## Calculated elastic constant C11, elastic constant C13 and Young's modulus for crystals of three elements

The table lists the elastic constant C11, elastic constant C13 and Young's modulus of 12 crystals of three elements, calculated with PET-OMat-S in UPET.

| crystal | structure | C11 (GPa) | C13 (GPa) | Young's modulus (GPa) |
|---|---|---|---|---|
| Zr5HfO6 | P-6 | 268.39 | 124 | 273.2 |
| In2MoO6 | P-31m | 295.19 | 126 | 219.7 |
| ScTaFe4 | P6_3mc | 185.59 | 53 | 159.1 |
| SrVP2 | I4/mmm | 127.55 | 47 | 109.8 |
| Si4Ge5Sn | I-4m2 | 129.73 | 43 | 107.4 |
| Ti2AlCu | I4/mmm | 149.43 | 109 | 103.5 |
| In2BP3 | I-4m2 | 129.28 | 60 | 98.5 |
| CoPd2Si6 | I4/mmm | 187.82 | 115 | 83.3 |
| LiAlS2 | R3m | 88.48 | 16 | 50.1 |
| ZrSn3Se8 | R-3m | 59.93 | 17 | 48.9 |
| LiAlTe2 | I-42d | 39.52 | 24 | 34.6 |
| LiYTe2 | R3m | 32.39 | 13 | 11.6 |

In general, where the elastic constant C11 is higher, the Young's modulus is higher too. CoPd2Si6 and SrVP2 go the other way. CoPd2Si6 has the higher elastic constant C11, 187.82 GPa against 127.55 GPa, and still its Young's modulus is lower, 83.3 GPa against 109.8 GPa.